Calculations with PET-MAD-S 1.6 in UPET 0.3.1 provided the Debye temperatures of the 18 crystals that contain antimony listed here. Only the chemical formula is needed for the mean atomic mass, so it is not a result of the calculations.

```
crystal,structure,mean atomic mass (u),elastic Debye temperature (K)
CdSnBiSb,I2_12_12_1,140.5,163.2
Be2SiSnSbAs3,P1,63.9,357.6
AlIn3Sb2P2,Amm2,84.6,249.6
Al2Ga3In3Sb8,Cm,98.9,224.5
AlIn2Sb2As,I-4m2,95.8,223.3
GaIn2Sb2As,C2/m,103.0,200.6
Ca6Ag6SbAsP4,P-6,67.1,323.6
AlGa3In2Sb6,P3m1,99.7,226.3
Al2GaCd3Sb3Te3,Cm,100.7,206.5
Ga2SbAs,P-4m2,84.0,284.3
MgGeSbAs,I2_12_12_1,73.4,251.3
Cd2Si2Sb3P,C2,84.7,249.8
AlIn3SbP3,Amm2,73.3,278.1
Al2In4Sb4PN,P-4m2,87.1,243.8
Al6SbAs2P3,Pm,43.9,414.7
AlIn2Sb3,P-3m1,103.7,216.7
SbO2,fluorite,51.3,511.9
RbK2Au3Sb2,R3m,124.8,115.9
```

In this set, RbK2Au3Sb2 has the lowest Debye temperature, 115.9 K, and SbO2 the highest, 511.9 K. The Debye temperature and the mean atomic mass tend to run in opposite directions: a higher Debye temperature usually comes with a lower mean atomic mass. AlGa3In2Sb6 and AlIn2Sb2As run against this tendency. The Debye temperature is 226.3 K for AlGa3In2Sb6 and 223.3 K for AlIn2Sb2As, but the mean atomic mass of AlGa3In2Sb6, 99.7 u, is higher than that of AlIn2Sb2As, 95.8 u.